Worked example: ionisation energy, electron affinity, surface energy and mean nearest-neighbour distance of films that contain carbon

Using the unnamed code at the PBEsol level, we computed the ionisation energy, electron affinity, surface energy and mean nearest-neighbour distance of 15 films that contain carbon. The table collects these results.

```
crystal            crystal structure    film  ionisation energy (eV)  electron affinity (eV)  surface energy (J/m²)  mean nearest-neighbour distance (Å)
HfSiC2(11-20)                    R3m   8.2 Å                     3.8                     3.1                   1.65                                 1.93
Mg2C(110)               antifluorite  15.3 Å                     4.0                     3.4                   1.45                                 2.30
TaSiC2(11-20)                   P3m1   6.4 Å                     4.2                     4.1                   2.23                                 1.90
Ge2Sn3C(11-20)                  P3m1   8.1 Å                     4.4                     4.3                   0.58                                 2.40
Al2TeC(11-20)                    R3m   5.4 Å                     4.4                     4.2                   0.81                                 2.09
SiGe6C(11-20)                   P3m1   9.5 Å                     4.5                     4.5                   0.76                                 2.24
Si3GeSnC3(11-20)                 R3m   8.4 Å                     4.5                     4.5                   1.12                                 1.95
Si2GeC(11-20)                   P3m1   8.6 Å                     4.6                     4.5                   0.33                                 2.06
Na5LiC6(010)                    Imm2  18.2 Å                     4.7                     1.5                   0.41                                 1.88
Si3Ge2SnC2(11-20)               P3m1   9.0 Å                     4.7                     4.6                   0.77                                 2.08
WMoSi2C4(11-20)                 P3m1   7.7 Å                     4.9                     4.8                   2.25                                 1.88
CdCN2(11-20)                    R-3m   5.3 Å                     5.0                     2.8                   0.50                                 1.47
HfSi4C5(100)                     I-4  10.6 Å                     5.1                     5.0                   3.67                                 1.87
Ga2CO(11-20)                     R3m   6.6 Å                     5.2                     5.1                   1.28                                 1.91
MgCN2(11-20)                P6_3/mmc   6.5 Å                     5.5                     2.2                   0.73                                 1.44
```

Crystals with a larger mean nearest-neighbour distance mostly have a lower ionisation energy, although this is a tendency rather than a strict rule. Compare SiGe6C(11-20) with HfSiC2(11-20). Although SiGe6C(11-20) has the larger mean nearest-neighbour distance of the two (2.24 Å against 1.93 Å), its ionisation energy of 4.5 eV is higher than the 3.8 eV of HfSiC2(11-20). Compare also Si3Ge2SnC2(11-20) with TaSiC2(11-20). With 2.08 Å against 1.90 Å, Si3Ge2SnC2(11-20) has the larger mean nearest-neighbour distance, while its ionisation energy is higher: 4.7 eV for Si3Ge2SnC2(11-20) and 4.2 eV for TaSiC2(11-20). Of the crystals in the table, MgCN2(11-20) has the highest ionisation energy, 5.5 eV, and HfSiC2(11-20) has the lowest, 3.8 eV.